This table holds calculated density and lattice parameter c for 15 crystals with the hcp structure. The calculations used SevenNet-l3i5 and were run in SevenNet 0.13.0.

```json
[
  {"crystal": "Rb", "density (g/cm³)": 1.6, "c (Å)": 8.2272},
  {"crystal": "Be", "density (g/cm³)": 1.9, "c (Å)": 3.6143},
  {"crystal": "Al", "density (g/cm³)": 2.7, "c (Å)": 4.7658},
  {"crystal": "Ti", "density (g/cm³)": 4.6, "c (Å)": 4.6214},
  {"crystal": "V", "density (g/cm³)": 6.1, "c (Å)": 4.7226},
  {"crystal": "Sb", "density (g/cm³)": 7.4, "c (Å)": 5.5536},
  {"crystal": "Nb", "density (g/cm³)": 8.1, "c (Å)": 5.3767},
  {"crystal": "Dy", "density (g/cm³)": 8.4, "c (Å)": 5.6627},
  {"crystal": "Ni", "density (g/cm³)": 9.0, "c (Å)": 4.0527},
  {"crystal": "Co", "density (g/cm³)": 9.1, "c (Å)": 4.0012},
  {"crystal": "Pb", "density (g/cm³)": 10.7, "c (Å)": 5.8800},
  {"crystal": "Bi", "density (g/cm³)": 11.0, "c (Å)": 5.8223},
  {"crystal": "Ta", "density (g/cm³)": 15.9, "c (Å)": 5.3307},
  {"crystal": "Re", "density (g/cm³)": 20.5, "c (Å)": 4.4959},
  {"crystal": "Ir", "density (g/cm³)": 21.9, "c (Å)": 4.4200}
]
```

In this set, Ir has the highest density and Rb the lowest density, with values of 21.9 g/cm³ and 1.6 g/cm³. Across the table, the density and the lattice parameter c vary without a clear pattern between them.